# Formation energy and Young's modulus for a set of crystals that contain germanium

Below are calculated formation energy and Young's modulus for 7 crystals that contain germanium. The calculations used PBE and ran in CP2K 2026.2.

| crystal | formation energy (eV/atom) | Young's modulus (GPa) |
|---|---|---|
| HfTi2TaSi4Ge4 (C222) | −0.4077 | 241.69 |
| MgGeN2 (R3m) | −0.2907 | 166.46 |
| ZrTaGe2 (Pmmm) | −0.2867 | 153.47 |
| TaGe2 (P6_222) | −0.1793 | 248.00 |
| NbGe (rock salt) | −0.1038 | 139.30 |
| Hf2GeSn (R3m) | 0.0768 | 104.54 |
| TiSi2Ge4Sn (P-42m) | 0.2089 | 52.30 |

Sort the crystals by Young's modulus, and the formation energy mostly falls as you go. TaGe2 and MgGeN2 go against the trend. The Young's modulus is 248.00 GPa for TaGe2 and 166.46 GPa for MgGeN2. But the formation energy is −0.1793 eV/atom for TaGe2 and −0.2907 eV/atom for MgGeN2, so it is higher for TaGe2.